I've put the density of states near the Fermi level, mean nearest-neighbour distance and work function of 6 single layers into the table below. The figures come from PW91 calculations run in GPAW.

| crystal | DOS within 0.2 eV of the Fermi level (states/eV per atom) | mean nearest-neighbour distance (Å) | work function (eV) |
|---|---|---|---|
| Ti2Te3S | 0.390 | 2.607 | 5.24 |
| TaWSe4 | 0.570 | 2.581 | 5.40 |
| NbSO | 1.211 | 2.222 | 6.04 |
| HfBiCl | 0.596 | 2.794 | 3.98 |
| NbWSe4 | 0.595 | 2.579 | 5.49 |
| NiSBr | 0.630 | 2.307 | 5.54 |

The order by mean nearest-neighbour distance is the order by work function turned upside down, crystal for crystal. If you take the 3 crystals that contain sulfur, their mean work function comes to 5.61 eV, against 4.96 eV for the remainder. The work function ranges from 3.98 eV for HfBiCl up to 6.04 eV for NbSO.